**Band gaps of crystals of space group R-3 that contain oxygen**

For 14 crystals of space group R-3 that contain oxygen, the band gaps were calculated with PBE, using SIESTA, and the results are collected in the following table. The crystal structures had been relaxed with PBEsol before these calculations. The mean atomic mass is not a result of the calculations. It follows directly from the chemical formula.

| crystal | band gap (eV) | mean atomic mass (u) |
|---|---|---|
| CaMgSi2O6 | 5.33 | 21.65 |
| CaMgC2O6 | 5.07 | 18.44 |
| ScGaO3 | 4.33 | 32.54 |
| La4Zr2HfO12 | 4.07 | 58.35 |
| HfCdB2O6 | 4.06 | 40.85 |
| Ba2LaSbO6 | 4.02 | 63.13 |
| CaMgGe2O6 | 4.00 | 30.56 |
| La4Zr3O12 | 3.95 | 53.75 |
| ScGa3O6 | 3.31 | 35.01 |
| Hf3SiO8 | 3.13 | 57.63 |
| KSbO3 | 2.83 | 41.77 |
| Li2TaNbO6 | 2.81 | 38.37 |
| SiSn3O8 | 1.20 | 42.68 |
| VAlO3 | 0.00 | 25.18 |

No clear connection between the mean atomic mass and the band gap can be seen among these crystals. Of the crystals listed, CaMgSi2O6 has the largest band gap, 5.33 eV, and VAlO3 the smallest, 0.00 eV.